Here we list band gap and maximum atomic spin moment for 11 crystals that contain chlorine. The calculations used HSE06 and were run in the unnamed code. The crystal structures were relaxed with rVV10 before these calculations. The mean atomic mass is given by the formula of each crystal. It is not a result of the calculations. These calculations do not show whether all of these crystals can be made. Some exist only on paper.

| crystal | structure | mean atomic mass (u) | band gap (eV) | max. spin moment of an atom (μB) |
|---|---|---|---|---|
| Cd2FeBr5Cl | P3m1 | 79.5 | 0.00 | 3.692 |
| VCl3 | R-3 | 39.3 | 0.00 | 1.796 |
| Mg2FeBr5Cl | P3m1 | 59.9 | 0.00 | 3.678 |
| TiPbCl6 | Pmma | 58.5 | 0.00 | 0.665 |
| MnCl3 | P3_212 | 40.3 | 1.53 | 3.743 |
| MnCrAl2Cl4O4 | Fmm2 | 30.6 | 1.83 | 3.373 |
| TiGaCl6 | R3 | 41.3 | 2.10 | 0.806 |
| FeCl3 | R-3 | 40.5 | 3.05 | 4.121 |
| CrAlCl2O2 | Pmm2 | 30.3 | 3.61 | 2.470 |
| CrCl3 | R-3 | 39.6 | 3.79 | 2.788 |
| NiCl2 | R-3m | 43.2 | 4.10 | 1.686 |

The band gap does not follow the maximum atomic spin moment in any clear way in these data. The largest maximum atomic spin moment belongs to FeCl3 (4.121 μB). The smallest maximum atomic spin moment belongs to TiPbCl6 (0.665 μB).